The table lists the bulk modulus, mean nearest-neighbour distance and Young's modulus of 20 crystals that contain lithium, calculated with CHGNet 0.3.0 in the chgnet package.

| crystal | structure | bulk modulus (GPa) | mean nearest-neighbour distance (Å) | Young's modulus (GPa) |
|---|---|---|---|---|
| Li2TiMoO6 | R3 | 67.69 | 1.9024 | 64.4 |
| LiZnN | half-Heusler | 125.64 | 2.1327 | 97.6 |
| LiTaO3 | R3c | 106.22 | 1.9637 | 160.5 |
| LiTiO2 | P4/mmm | 149.85 | 1.9864 | 145.4 |
| Li2TaSbO6 | R-3 | 123.73 | 2.0032 | 187.6 |
| Li4Co3RuO8 | R-3m | 103.33 | 2.0076 | 108.4 |
| LiNbO3 | R-3 | 65.63 | 1.9608 | 47.1 |
| LiCrS2 | P-3m1 | 60.63 | 2.4739 | 65.6 |
| LiTiWO5 | Amm2 | 80.84 | 1.8945 | 73.5 |
| LiZnP | half-Heusler | 53.89 | 2.4821 | 35.7 |
| Li2NbVO6 | R3 | 78.71 | 1.8824 | 111.7 |
| Li2SnO2 | P-3m1 | 82.18 | 2.0991 | 94.7 |
| Li2TiCoO4 | C2/m | 85.80 | 2.0306 | 75.1 |
| LiNbO3 | R3c | 92.12 | 1.9449 | 111.9 |
| LiNbFeBiO6 | Pm | 45.53 | 1.9457 | 64.7 |
| Li4Mn3FeAs4O16 | Pm | 57.15 | 1.8480 | 56.1 |
| Li2NbVO6 | R-3 | 137.99 | 1.9384 | 190.2 |
| Li2NbBiO6 | R3 | 95.11 | 1.9883 | 134.7 |
| Li2TaNbO6 | R-3 | 126.07 | 2.0079 | 192.0 |
| LiPb | CsCl type | 31.69 | 3.0828 | 12.1 |

Crystals with a higher bulk modulus tend to have a higher Young's modulus as well. LiZnN has a higher bulk modulus than Li2NbBiO6, 125.64 GPa against 95.11 GPa, but a lower Young's modulus, 97.6 GPa against 134.7 GPa. This runs against the trend. Averaged over the 3 crystals that contain tantalum, the bulk modulus is 118.67 GPa, against 83.16 GPa for the rest.